**Exercise: comparing maximum gap near the Fermi level, distance to the site's neighbours and change in volume per atom across sulfur-doped crystals**

For this exercise, 7 sulfur-doped crystals were calculated with GFN1-xTB in tblite, and the table gives their maximum gap near the Fermi level, distance to the site's neighbours and change in volume per atom.

\begin{tabular}{lrrrrr}
\hline
crystal & crystal structure & defect & max. gap near the Fermi level (eV) & mean distance to neighbours (Å) & change in volume (\%) \\
\hline
B2PN & Cm & S-doped, cell of 24 atoms & 0.948 & 1.98 & 6.9 \\
Si3N4 & I-43d & S-doped, cell of 28 atoms & 3.066 & 2.20 & 4.4 \\
BN & I-4m2 & S-doped, −2\% biaxial strain in the (001) plane, cell of 32 atoms & 7.085 & 1.75 & 3.1 \\
B6AsP5 & Cm & S-doped, cell of 36 atoms & 1.972 & 2.02 & 0.2 \\
CuCl & zinc blende & S-doped, cell of 32 atoms & 1.619 & 2.27 & -0.4 \\
BAs & zinc blende & S-doped, cell of 32 atoms & 1.393 & 2.01 & -0.7 \\
WMoSe4 & Pmma & S-doped, cell of 24 atoms & 1.212 & 2.45 & -0.8 \\
\hline
\end{tabular}

Of the crystals in the table, S-doped BN has the largest maximum gap near the Fermi level, 7.085 eV, and S-doped B2PN the smallest, 0.948 eV. Comparing the maximum gap near the Fermi level and the distance to the site's neighbours column, we find no clear trend between them.